# Minimum optical phonon frequency and mean nearest-neighbour distance of crystals of space group P4/mmm

This table holds calculated minimum optical phonon frequency and mean nearest-neighbour distance of 10 crystals of space group P4/mmm. Method: PET-OMat-S, program: UPET.

```
crystal     min. optical phonon at Γ (cm⁻¹)  mean nearest-neighbour distance (Å)
La2In8Co                                 44                                 3.08
Ti2TaRu4Mo                               92                                 2.69
Ti2SnPbO6                              -196                                 2.14
YGaN2                                  -247                                 2.33
Co2AuSn                                  87                                 2.70
Mn2FeSiC                                -85                                 2.01
Ba2TiSnO6                              -312                                 2.19
SrPd2As2                                 93                                 2.74
Mn4Co3Pd                                 92                                 2.51
Ba2VPO6                                -590                                 2.04
```

The minimum optical phonon frequency and the mean nearest-neighbour distance tend to rise together: a higher minimum optical phonon frequency mostly comes with a larger mean nearest-neighbour distance. Mn2FeSiC does not fit this trend. Its minimum optical phonon frequency is higher than that of Ba2TiSnO6 (-85 cm⁻¹ against -312 cm⁻¹), yet its mean nearest-neighbour distance is smaller (2.01 Å against 2.19 Å).

A further exception: Ti2TaRu4Mo has a higher minimum optical phonon frequency than La2In8Co, 92 cm⁻¹ against 44 cm⁻¹, but its mean nearest-neighbour distance is smaller, 2.69 Å against 3.08 Å. The mean nearest-neighbour distance is largest for La2In8Co, at 3.08 Å, and smallest for Mn2FeSiC, at 2.01 Å. Where the table shows a negative frequency, the mode is imaginary. The structure in this form is then not stable.